For 18 crystals that contain tantalum, the density of states near the Fermi level and elastic constant C11 below were calculated with PBE in CP2K.

```
crystal	DOS within 0.2 eV of the Fermi level (states/eV per atom)	C11 (GPa)
TaNbS8 (P422)	0.2	162.61
TaC (WC type)	0.8	526.99
TaCo2Ir (P4/mmm)	0.8	428.74
Ba2TiTaO6 (Fm-3m)	0.3	286.21
HfTaC2 (P4/mmm)	0.3	564.46
TaC (rock salt)	0.3	733.14
ScTaC2 (R-3m)	0.1	486.87
TaAlRu2 (Heusler)	0.0	437.15
TaGe (rock salt)	0.6	367.32
TaNbW2 (F-43m)	0.7	373.32
ZrTaGe2 (R-3m)	0.5	207.78
TaRh6W (P4/mmm)	0.6	444.42
TaRh3 (Cu3Au type)	0.6	409.96
TaSiGe2 (P-4m2)	0.8	84.83
TaGe2 (P6_222)	0.4	263.61
BaTaO3 (cubic perovskite)	0.2	336.39
TaGe (I4_1md)	0.9	196.62
TaCo2Ru (P4/mmm)	1.0	367.94
```

No clear link between density of states near the Fermi level and elastic constant C11 appears in these data. At 733.14 GPa, the elastic constant C11 of TaC (rock salt) is the highest. At 84.83 GPa, that of TaSiGe2 is the lowest.